## Electron affinity, band gap and ionisation energy of films with (11-20) faces

All values in this table were calculated with HSE06@PBE, using GPAW. It covers the electron affinity, band gap and ionisation energy of 12 films with (11-20) faces. Before these calculations, all structures were relaxed with PBE.

```
crystal         crystal structure    film  electron affinity (eV)  band gap (eV)  ionisation energy (eV)
BaCaF4(11-20)                R-3m   4.2 Å                    0.93           7.71                     8.6
CsSbF6(11-20)                 R-3   8.2 Å                    3.84           7.55                    11.4
LiTaO3(11-20)                 R3c  10.4 Å                    2.58           5.28                     7.9
LiO(11-20)               P6_3/mmc   7.9 Å                    1.90           4.02                     5.9
MgZnO2(11-20)                 R3m   8.2 Å                    3.41           3.58                     7.0
MgZnTe2(11-20)               P3m1   6.7 Å                    3.05           3.08                     6.1
ZnHgS2(11-20)                P3m1   8.0 Å                    4.25           2.38                     6.6
Mg2PCl(11-20)                P3m1   9.9 Å                    3.26           2.28                     5.5
Pb2SeS(11-20)                R-3m   8.6 Å                    3.31           1.85                     5.2
BaPbSeS(11-20)                R3m   6.8 Å                    2.68           1.82                     4.5
Y2Te2O(11-20)               P-6m2   6.0 Å                    3.09           1.65                     4.7
GeSnTeS(11-20)                R3m   8.3 Å                    3.74           1.41                     5.1
```

In most cases, the crystals with the higher ionisation energy also showed the larger band gap. The trend did not hold for ZnHgS2(11-20) compared with LiO(11-20). Although ZnHgS2(11-20) had the higher ionisation energy (6.6 eV versus 5.9 eV), its band gap (2.38 eV) was smaller than that of LiO(11-20) (4.02 eV).